**Table of mean nearest-neighbour distance, density and density of states near the Fermi level for crystals of three elements**

The mean nearest-neighbour distance, density and density of states near the Fermi level in this table rest on calculations with rVV10 in the unnamed plane-wave code and cover 8 crystals of three elements.

\begin{tabular}{lrrrr}
\hline
crystal & structure & mean nearest-neighbour distance (Å) & density (g/cm³) & DOS within 0.2 eV of the Fermi level (states/eV per atom) \\
\hline
Ga2TeSe2 & R-3m & 2.6544 & 5.69 & 0.3 \\
TiPtSi2 & Pmn2\_1 & 2.5748 & 8.38 & 0.5 \\
AlAuCl4 & R-3m & 2.6189 & 4.55 & 1.1 \\
ZnCoSe2 & P-4m2 & 2.4990 & 5.40 & 0.6 \\
GeSn2C2 & R3m & 2.0774 & 5.98 & 0.1 \\
HgPbSe2 & P-6m2 & 2.7580 & 6.43 & 0.2 \\
TaWSe4 & P-6m2 & 2.6032 & 8.50 & 0.5 \\
Al2CoAg & P4/mmm & 2.5766 & 6.43 & 0.3 \\
\hline
\end{tabular}

The mean nearest-neighbour distance ranges from 2.0774 Å for GeSn2C2 to 2.7580 Å for HgPbSe2. The table reveals no clear link between the density of states near the Fermi level and the mean nearest-neighbour distance.